# Point defects in crystals that contain boron: distance to the site's neighbours and maximum gap near the Fermi level

The table lists the distance to the site's neighbours and maximum gap near the Fermi level of 9 point defects in crystals that contain boron. All values were calculated with PBEsol in Quantum ESPRESSO 7.5.

| crystal | crystal structure | defect | mean distance to neighbours (Å) | max. gap near the Fermi level (eV) |
|---|---|---|---|---|
| BN | wurtzite | Si-doped, cell of 36 atoms | 1.7059 | 4.483 |
| Al5BN6 | R3 | Ge-doped, cell of 48 atoms | 2.0091 | 3.187 |
| K3Ta3B2O12 | P-62m | Si-doped, cell of 40 atoms | 1.5637 | 2.862 |
| VBO4 | I-4 | F-doped, cell of 24 atoms | 1.5907 | 2.703 |
| AlB2N3 | P3m1 | 25% Si | 1.8293 | 2.601 |
| B6As | R-3m | Te-doped, cell of 28 atoms | 2.1129 | 2.095 |
| GaBAsP | R3m | Zn-doped, −1.2% biaxial strain in the (0001) plane, cell of 28 atoms | 2.2870 | 0.348 |
| B2PN | P-4m2 | 25% S | 1.9209 | 0.312 |
| AlBP2 | P-4m2 | Hg-doped, cell of 32 atoms | 2.4439 | 0.298 |

Of all crystals listed, Hg-doped AlBP2 has the largest distance to the site's neighbours (2.4439 Å). Si-doped K3Ta3B2O12 has the smallest distance to the site's neighbours (1.5637 Å). There is an inverse tendency between maximum gap near the Fermi level and distance to the site's neighbours. Crystals with a larger maximum gap near the Fermi level mostly show a smaller distance to the site's neighbours. An example against the trend is Si-doped BN. Its maximum gap near the Fermi level of 4.483 eV exceeds the 2.862 eV of Si-doped K3Ta3B2O12. Its distance to the site's neighbours of 1.7059 Å is nonetheless larger than that of Si-doped K3Ta3B2O12, which is 1.5637 Å. Ge-doped Al5BN6 and F-doped VBO4 likewise depart from the tendency. Of the two, Ge-doped Al5BN6 has the larger maximum gap near the Fermi level (3.187 eV against 2.703 eV). Its distance to the site's neighbours (2.0091 Å) is still larger than that of F-doped VBO4 (1.5907 Å).